Crystals that contain cadmium: minimum optical phonon frequency, formation energy, maximum zone-centre phonon frequency without LO shift and bulk modulus

The table lists the minimum optical phonon frequency, formation energy, maximum zone-centre phonon frequency without LO shift and bulk modulus of 8 crystals that contain cadmium, calculated with LDA in VASP 6.6.1.

| crystal | structure | min. optical phonon at Γ (cm⁻¹) | formation energy (eV/atom) | max. phonon at Γ, no LO shift (cm⁻¹) | bulk modulus (GPa) |
|---|---|---|---|---|---|
| Mg2CdHg2S5 | I-4m2 | 26.8 | −0.835 | 360.4 | 64 |
| Cd3TeS2 | P3m1 | 28.8 | −0.526 | 297.4 | 58 |
| MgCdPI | P3m1 | 30.5 | −0.517 | 399.4 | 31 |
| Cd2SeS | P4/mmm | 42.3 | −0.514 | 208.6 | 85 |
| CdTe | wurtzite | 29.2 | −0.355 | 150.5 | 46 |
| NaCdP | P6_3mc | 29.4 | −0.251 | 291.6 | 36 |
| InCdAg | Fmmm | 49.2 | −0.026 | 224.7 | 80 |
| CdGeN2 | R-3m | 85.0 | 0.629 | 610.9 | 204 |

Of all entries, CdGeN2 has the highest formation energy, at 0.629 eV/atom, and Mg2CdHg2S5 the lowest, at −0.835 eV/atom. On the whole, sorting by formation energy also sorts by minimum optical phonon frequency, with some departures. CdTe goes against this: its formation energy is higher than that of MgCdPI (−0.355 eV/atom against −0.517 eV/atom), yet its minimum optical phonon frequency is lower (29.2 cm⁻¹ against 30.5 cm⁻¹). Averaged over the 3 crystals that contain sulfur, the formation energy is −0.625 eV/atom. For the remaining crystals it is −0.104 eV/atom.